Calculated density, maximum zone-centre phonon frequency without LO shift and elastic constant C12 for crystals that contain chlorine

Computed values of the density, maximum zone-centre phonon frequency without LO shift and elastic constant C12 are given for 7 crystals that contain chlorine. We used r2SCAN within the unnamed code.

| crystal | structure | density (g/cm³) | max. phonon at Γ, no LO shift (cm⁻¹) | C12 (GPa) |
|---|---|---|---|---|
| TlCl | rock salt | 5.975 | 75 | 9.3 |
| LaSc2S4Cl | P4/mmm | 2.841 | 340 | 62.9 |
| Ag3Br2Cl | P-3m1 | 6.186 | 168 | 40.1 |
| KCl | rock salt | 1.987 | 145 | 5.8 |
| K2Na3Cl5 | I4/mmm | 2.065 | 238 | 20.2 |
| LaClO | P4/nmm | 5.362 | 464 | 51.9 |
| K4BrCl3 | R-3m | 2.200 | 192 | 9.8 |

Crystals with a higher elastic constant C12 tend to have a higher maximum zone-centre phonon frequency without LO shift. The trend is not strict. An exception appears for TlCl and KCl. Their elastic constants C12 are 9.3 GPa and 5.8 GPa, so the elastic constant C12 of TlCl is higher. Their maximum zone-centre phonon frequencies without LO shift are 75 cm⁻¹ and 145 cm⁻¹, so the maximum zone-centre phonon frequency without LO shift of TlCl is lower. For the 3 crystals that contain potassium, the elastic constant C12 averages 11.9 GPa. For the others, it averages 41.0 GPa.